### Crystals that contain antimony, calculated estimated Vickers hardness, density, mean nearest-neighbour distance and transverse speed of sound

The table below lists the estimated Vickers hardness, density, mean nearest-neighbour distance and transverse speed of sound of 12 crystals that contain antimony, calculated with PBEsol in the unnamed plane-wave code.

```
crystal	structure	estimated Vickers hardness (GPa)	density (g/cm³)	mean nearest-neighbour distance (Å)	transverse speed of sound (km/s)
Ga6SbAsP4	C222	7	4.7	2.397	3.135
Al6SbAsP4	C222	6	3.0	2.409	3.676
In6SbAsP4	C222	4	5.1	2.584	2.330
In4SbP3	P-43m	4	5.1	2.597	2.304
AlGaInSb3	Cm	4	5.2	2.677	2.258
AlInSbAs	P3m1	4	4.9	2.558	2.316
In2SbAs	Pmn2_1	3	5.7	2.679	2.012
In2SbAs	Pmm2	3	5.7	2.694	2.010
In2SbAs	P-4m2	3	5.6	2.701	2.003
In6BSb7	R3	3	5.8	2.622	1.970
Ga2In5Sb7	R3m	3	5.6	2.748	1.942
In4Sb3P	P-43m	3	5.5	2.682	1.958
```

Crystals with a higher estimated Vickers hardness mostly had a higher transverse speed of sound as well, though not in every case. Ga6SbAsP4 and Al6SbAsP4 went against the tendency. The estimated Vickers hardness was higher for Ga6SbAsP4 (7 GPa) than for Al6SbAsP4 (6 GPa), while the transverse speed of sound of Ga6SbAsP4 (3.135 km/s) was lower than that of Al6SbAsP4 (3.676 km/s).

Averaged over the 5 crystals that contain phosphorus, the transverse speed of sound was 2.681 km/s. For the remaining crystals the mean was 2.073 km/s. Along Al6SbAsP4 3.676 km/s, Ga6SbAsP4 3.135 km/s, In6SbAsP4 2.330 km/s, with one element stepping down its group, each step lowered the transverse speed of sound. The transverse speed of sound ranged from 1.942 km/s for Ga2In5Sb7 to 3.676 km/s for Al6SbAsP4.